Computed mean nearest-neighbour distance, Debye temperature, bulk modulus and shear modulus for crystals that contain fluorine

This report covers 6 crystals that contain fluorine. Their mean nearest-neighbour distance, Debye temperature, bulk modulus and shear modulus were obtained from MACE-MPA-0+D3(BJ) calculations carried out in MACE and are given in the following table.

| crystal | mean nearest-neighbour distance (Å) | elastic Debye temperature (K) | bulk modulus (GPa) | shear modulus (GPa) |
|---|---|---|---|---|
| Rb2MnF6 (Fm-3m) | 2.12 | 223.79 | 19.34 | 11.0 |
| CsRbMnF6 (F-43m) | 2.13 | 238.56 | 27.21 | 13.8 |
| CsRbMnHgF6 (P4_2/mmc) | 2.35 | 277.07 | 62.60 | 25.8 |
| KF (rock salt) | 2.68 | 334.49 | 31.02 | 18.5 |
| RbF (rock salt) | 2.82 | 219.85 | 25.91 | 13.5 |
| CsF (rock salt) | 3.01 | 169.46 | 24.03 | 10.9 |

Among all entries, the Debye temperature is highest for KF, with 334.49 K, and lowest for CsF, with 169.46 K. The table shows a tendency for shear modulus and Debye temperature to increase together, though not without exceptions. The comparison of CsRbMnHgF6 with KF runs against this tendency. Although the shear modulus of CsRbMnHgF6 is higher, at 25.8 GPa compared with 18.5 GPa, its Debye temperature of 277.07 K is lower than the 334.49 K of KF.